We calculated the maximum atomic spin moment and outward shift of the neighbours of 10 point defects in crystals that contain oxygen. The method was LDA, and the runs were done in the unnamed code.

| crystal | crystal structure | defect | max. spin moment of an atom (μB) | mean outward shift of neighbours (Å) |
|---|---|---|---|---|
| NaIO4 | I4_1/a | Na vacancy, cell of 23 atoms | 0.08 | 0.02 |
| ZnBe5O6 | Cm | Be vacancy (site 5 of 5), cell of 35 atoms | 0.24 | 0.24 |
| AlGaO3 | R3c | Al vacancy, cell of 39 atoms | 0.32 | 0.16 |
| La3LuO6 | Cm | La vacancy (site 3 of 3), cell of 29 atoms | 0.36 | 0.15 |
| Ba3TiO5 | I4/mcm | Ba vacancy (10-fold site), cell of 35 atoms | 0.44 | 0.21 |
| Hf2SiSnO8 | I-4m2 | Hf vacancy (4-fold site), cell of 23 atoms | 0.46 | −0.02 |
| Zr2HfTiO8 | I-4 | Ti vacancy, cell of 47 atoms | 0.46 | 0.28 |
| Ba3GeO5 | I4/mcm | Ba vacancy (8-fold site), cell of 35 atoms | 0.49 | 0.14 |
| Li2FeNiO4 | I-4m2 | Li vacancy (site 1 of 2), cell of 31 atoms | 2.18 | 0.05 |
| HfMnO3 | R3c | Mn vacancy, cell of 39 atoms | 3.78 | 0.17 |

The Ti vacancy in Zr2HfTiO8 has the largest outward shift of the neighbours here, 0.28 Å. The Hf vacancy in Hf2SiSnO8 has the smallest, −0.02 Å. Sorting by outward shift of the neighbours does not sort the maximum atomic spin moment. The two look unrelated in this set of crystals.